### A comparison of Sommerfeld coefficient, maximum lasting d-shell moment and quasiparticle mass enhancement in crystals of two elements

Using w2dynamics 1.1.5 on the bands of Quantum ESPRESSO 7.5 with PBEsol+DMFT, the Sommerfeld coefficient, maximum lasting d-shell moment and quasiparticle mass enhancement were calculated for 13 crystals of two elements, and the results are collected in the table below. For the relaxation of the crystal structures, PBEsol was used, a different method from the one behind these values. The DMFT results are for the paramagnetic state at 600 K. It should be said that the mean atomic mass is taken from the formula and not from the calculations.

| crystal | structure | Sommerfeld coefficient γ (mJ/(K²·mol of atoms)) | mean atomic mass (u) | max. lasting moment of a d shell (μB) | mass enhancement |
|---|---|---|---|---|---|
| NiH3 | R-3c | 0.397 | 15 | 0.030 | 1.1 |
| Al2Ni | Immm | 0.711 | 38 | 0.011 | 1.1 |
| VB | Cmcm | 0.886 | 31 | 0.050 | 1.2 |
| NiSe2 | Pa-3 | 2.079 | 72 | 0.185 | 1.3 |
| NiSe | rock salt | 2.364 | 69 | 0.181 | 1.6 |
| NiCl3 | R-3c | 3.336 | 41 | 0.691 | 2.3 |
| NiCu | WC type | 3.844 | 61 | 0.264 | 2.0 |
| TiCu | Pmma | 4.107 | 56 | 0.303 | 1.3 |
| Ru3As | Pm-3n | 5.030 | 95 | 0.282 | 1.3 |
| MnFe | R-3m | 7.712 | 55 | 0.655 | 1.8 |
| Mn3B4 | Immm | 9.058 | 30 | 1.191 | 3.0 |
| HfFe2 | cubic Laves | 9.274 | 97 | 0.739 | 1.9 |
| YFe2 | cubic Laves | 14.227 | 67 | 1.133 | 2.5 |

On the whole, the maximum lasting d-shell moment tends to be larger where the Sommerfeld coefficient is larger. Ru3As and NiCl3 go against this tendency. Ru3As has the larger Sommerfeld coefficient of the two (5.030 mJ/(K²·mol of atoms) against 3.336 mJ/(K²·mol of atoms)), but its maximum lasting d-shell moment (0.282 μB) is smaller than that of NiCl3 (0.691 μB). A mean maximum lasting d-shell moment of 0.842 μB is found for the 3 crystals that contain iron, while the other crystals have a mean of 0.319 μB.